Below are maximum atomic spin moment and change in volume per atom of 10 point defects in crystals that contain tin. All values were calculated with PBEsol using the unnamed code.

\begin{tabular}{lrrrr}
\hline
crystal & crystal structure & defect & max. spin moment of an atom (μB) & change in volume (\%) \\
\hline
Al4SnO8 & C2/m & 8.33\% Pb & 0.1 & 5.0 \\
GeSnO4 & Pc & Al-doped, cell of 24 atoms & 0.2 & 4.9 \\
SrSnO3 & Imma & 16.7\% P & 0.5 & 15.3 \\
Ti3SnO8 & Immm & 3.12\% N & 0.6 & 0.6 \\
Co2AuSn & Pmmm & Ga-doped, +1\% biaxial strain in the (100) plane, cell of 32 atoms & 0.8 & 1.0 \\
CuSnF6 & P-1 & In-doped, cell of 32 atoms & 0.9 & -2.4 \\
Cu2ZnSnS4 & I-4 & Mo-doped, cell of 40 atoms & 1.1 & -1.1 \\
Cu2ZnSnSe4 & I-4 & 20\% Cr & 2.3 & -1.9 \\
SnO2 & Pa-3 & Mn-doped, cell of 48 atoms & 2.6 & -1.6 \\
Sn & diamond & 6.25\% Fe & 2.8 & -4.1 \\
\hline
\end{tabular}

Of all entries, SrSnO3 with 16.7% P reaches the largest change in volume per atom (15.3 %), while Sn with 6.25% Fe has the smallest (-4.1 %). Crystals with a larger maximum atomic spin moment mostly have a smaller change in volume per atom. The trend breaks for Mn-doped SnO2 and In-doped CuSnF6. Although the maximum atomic spin moment of Mn-doped SnO2 is larger, at 2.6 μB against 0.9 μB, its change in volume per atom of -1.6 % is larger than the -2.4 % of In-doped CuSnF6.